Table of surface energy and work function for films with (111) faces that contain silver

Values of surface energy and work function for 6 films with (111) faces that contain silver follow. They were calculated with PBE in VASP.

```
crystal,crystal structure,film,surface energy (J/m²),work function (eV)
Al3Ag(111),Cu3Au type,9.4 Å,0.566,4.079
TaAg3(111),Cu3Au type,7.2 Å,1.033,4.357
NiAg3(111),Cu3Au type,4.6 Å,0.888,4.694
Co3Ag(111),Cu3Au type,8.5 Å,1.344,4.843
InAg3(111),Cu3Au type,14.7 Å,0.572,4.363
Ag3Pd(111),Cu3Au type,7.1 Å,0.838,4.600
```

A higher surface energy tends to go with a larger work function, with some exceptions. The trend does not hold for TaAg3(111) and Ag3Pd(111). TaAg3(111) has the higher surface energy, 1.033 J/m² against 0.838 J/m², but its work function is smaller, 4.357 eV against 4.600 eV. The work function ranges from 4.079 eV for Al3Ag(111) to 4.843 eV for Co3Ag(111).